The table below lists the bulk modulus, Young's modulus, minimum optical phonon frequency and maximum zone-centre phonon frequency without LO shift of 18 crystals that contain magnesium, all calculated with MACE-MPA-0 in MACE.

| crystal | structure | bulk modulus (GPa) | Young's modulus (GPa) | min. optical phonon at Γ (cm⁻¹) | max. phonon at Γ, no LO shift (cm⁻¹) |
|---|---|---|---|---|---|
| Mg3CoF8 | Cmmm | 89.5 | 118.8 | 96.80 | 486 |
| MgAl4CdO8 | F-43m | 175.1 | 195.4 | 158.96 | 791 |
| Mg2BeO3 | Imm2 | 135.9 | 167.7 | 213.58 | 702 |
| MgGeSeC | R3m | 56.7 | 37.3 | 85.98 | 604 |
| Mg4ZnO5 | C2/m | 152.0 | 245.7 | 136.02 | 546 |
| MgZnGeO4 | Imma | 144.6 | 166.2 | 89.24 | 627 |
| Mg2Sc6N | Fm-3m | 64.0 | 68.7 | 45.28 | 391 |
| Mg3CdTe3Se | Pmm2 | 35.9 | 34.1 | 37.14 | 253 |
| Mg4Ni3 | C2/m | 67.7 | 65.7 | 28.96 | 301 |
| CaMgV2P4 | P4/mmm | 70.2 | 106.7 | −87.53 | 429 |
| Mg2Al2GaInO8 | Pm | 162.9 | 180.1 | 112.75 | 661 |
| MgHgS2 | P3m1 | 50.6 | 40.2 | 48.85 | 301 |
| MgIn2SnO6 | P-6m2 | 138.5 | 82.7 | −26.91 | 618 |
| MgAs2O6 | C2/m | 51.5 | 89.7 | 93.09 | 913 |
| Mg4As2O9 | P-3 | 140.2 | 135.6 | 61.84 | 717 |
| CaMgO4 | P2_1/c | 111.3 | 109.6 | 120.33 | 811 |
| MgZnPt6O8 | Pm-3 | 193.9 | 119.3 | 39.74 | 551 |
| Mg2NbGeO6 | R3 | 134.5 | 171.0 | 140.21 | 619 |

If you sort by Young's modulus, you will see the bulk modulus climb along with it for most of the crystals, though not for every one. For Mg3CoF8 and MgIn2SnO6 the rule breaks down. The Young's modulus is 118.8 GPa for Mg3CoF8 and 82.7 GPa for MgIn2SnO6, while the bulk modulus is 89.5 GPa for Mg3CoF8 and 138.5 GPa for MgIn2SnO6, so the bulk modulus of Mg3CoF8 is lower. Another case is Mg2NbGeO6 against MgZnPt6O8. With 171.0 GPa, Mg2NbGeO6 has a higher Young's modulus than MgZnPt6O8 with 119.3 GPa, and still the bulk modulus of Mg2NbGeO6, 134.5 GPa, is lower than that of MgZnPt6O8, 193.9 GPa. If you see a negative entry among these phonon frequencies, it is an imaginary frequency. That alone is enough to say the structure is not stable in this form.